Calculated Young's modulus, Poisson's ratio, density and transverse speed of sound for crystals that contain tin

This page collects the calculated Young's modulus, Poisson's ratio, density and transverse speed of sound of 10 crystals that contain tin, obtained with r2SCAN in VASP 6.6.1.

| crystal | Young's modulus (GPa) | Poisson's ratio | density (g/cm³) | transverse speed of sound (km/s) |
|---|---|---|---|---|
| AuPd2Sn (P4/mmm) | 94.83 | 0.40 | 12.93 | 1.6 |
| SnPbO3 (R-3) | 56.94 | 0.24 | 7.23 | 1.8 |
| SnC (P6_3mc) | 229.38 | 0.22 | 6.75 | 3.7 |
| Sn4TeSe3 (Cmmm) | 76.25 | 0.25 | 6.11 | 2.2 |
| Sr2TiSnO6 (Fm-3m) | 265.39 | 0.25 | 5.72 | 4.3 |
| GeSn (P-3m1) | 67.63 | 0.28 | 5.48 | 2.2 |
| Mg2SnO4 (spinel) | 192.14 | 0.30 | 4.89 | 3.9 |
| KSn2AsBr2 (P-6m2) | 32.76 | 0.32 | 4.54 | 1.7 |
| KSnP (P6_3mc) | 52.02 | 0.23 | 3.53 | 2.4 |
| Si6GeSn (R3m) | 143.17 | 0.22 | 3.40 | 4.2 |

A higher transverse speed of sound tends to go with a higher Young's modulus. KSnP and AuPd2Sn are an exception. With 2.4 km/s against 1.6 km/s, KSnP has the higher transverse speed of sound, yet its Young's modulus of 52.02 GPa is lower than the 94.83 GPa of AuPd2Sn. At 4.3 km/s, the transverse speed of sound of Sr2TiSnO6 is the highest in the table. At 1.6 km/s, that of AuPd2Sn is the lowest.